For 11 crystals that contain carbon I computed the formation energy, density and volume per atom with PET-OMAD-S+D3(BJ) in UPET 0.3.1. The table gives the results. The mean atomic mass requires no calculation beyond the formula itself.

| crystal | structure | formation energy (eV/atom) | density (g/cm³) | volume per atom (Å³) | mean atomic mass (u) |
|---|---|---|---|---|---|
| Si2PbC3 | P3m1 | 0.510 | 6.6 | 12.5 | 49.90 |
| Si5PbC6 | P3m1 | 0.129 | 5.1 | 11.3 | 34.97 |
| Si2SnC3 | P3m1 | 0.175 | 4.9 | 11.9 | 35.15 |
| Si2GeC3 | P3m1 | −0.083 | 4.3 | 10.7 | 27.47 |
| Si7SnC8 | R3m | −0.111 | 4.0 | 10.8 | 25.71 |
| Si5GeC6 | P3m1 | −0.195 | 3.8 | 10.4 | 23.76 |
| TiSiC2 | R3m | −0.061 | 3.6 | 11.4 | 24.99 |
| BaCSNCl | P2_1/m | −1.213 | 3.5 | 21.6 | 46.17 |
| TiSi3C4 | P3m1 | −0.184 | 3.5 | 10.8 | 22.52 |
| SiC | zinc blende | −0.315 | 3.3 | 10.2 | 20.05 |
| SiC | P3m1 | −0.312 | 3.3 | 10.2 | 20.05 |

Along Si2GeC3 10.7 Å³, Si2SnC3 11.9 Å³, Si2PbC3 12.5 Å³, one element goes down a group of the periodic table and the volume per atom goes up throughout. In general, where the mean atomic mass is higher, the volume per atom tends to be larger too. This does not hold for Si2GeC3 and TiSiC2. With 27.47 u against 24.99 u, Si2GeC3 has the higher mean atomic mass, yet its volume per atom is smaller: 10.7 Å³ against 11.4 Å³.